Table of net spin moment per atom and work function for films that contain gold

Here are 8 films that contain gold with their net spin moment per atom and work function. The values come from PBE calculations run in VASP 6.6.1. These runs start from structures that PBEsol had already relaxed.

```
crystal        crystal structure                    film  net moment per atom (μB)  work function (eV)
MnAu2(001)                I4/mmm                  12.9 Å                       1.4               4.786
TiAu(110)                      –  7 Å, Au at the surface                       0.4               4.043
Ni2Ag2Au(100)                  –  8 Å, Au at the surface                       0.1               4.928
NiAu2(110)                     –  9 Å, Ni at the surface                       0.2               4.658
Mn2CoAu(110)              P4/mmm                   8.4 Å                       2.3               4.532
Ni6AuPd(110)                   –  8 Å, Au at the surface                       0.5               5.183
CoAu3Pd(100)                   –  8 Å, Co at the surface                       0.4               4.625
Ti3Au2Pt(110)                  –  7 Å, Pt at the surface                       0.2               4.063
```

Sorting by work function tells little about net spin moment per atom. The two look unrelated in this set. The 3 crystals that contain nickel have a mean net spin moment per atom of 0.3 μB, the others one of 0.9 μB. The net spin moment per atom runs from 0.1 μB for Ni2Ag2Au(100) up to 2.3 μB for Mn2CoAu(110).